VASP was used with PBEsol to calculate the band gap, volume per atom and density of 10 crystals of space group P321. The table gives the results.

```
crystal     band gap (eV)  volume per atom (Å³)  density (g/cm³)
Ta3NbV2N6           0.000                10.545             10.8
TaVN2               0.000                10.259             10.5
Ta5NbV2S12          0.000                16.970              7.3
TiNbN2              0.000                10.753              6.5
Si3Sn2C             0.530                19.881              4.6
Cs3Bi2Cl9           2.999                33.579              4.0
LiCu2H6             0.000                 6.924              3.7
CaH12I2O6           3.306                11.667              2.7
CaH12Br2O6          4.152                10.352              2.4
CaH12Cl2O6          5.066                 9.568              1.8
```

The density tends to fall as the band gap rises. It is mostly lower where the band gap is larger. Si3Sn2C and LiCu2H6 break the tendency. With 0.530 eV, the band gap of Si3Sn2C is larger than the 0.000 eV of LiCu2H6. Its density, 4.6 g/cm³, is higher than the 3.7 g/cm³ of LiCu2H6. With PBEsol, calculated band gaps tend to be too small.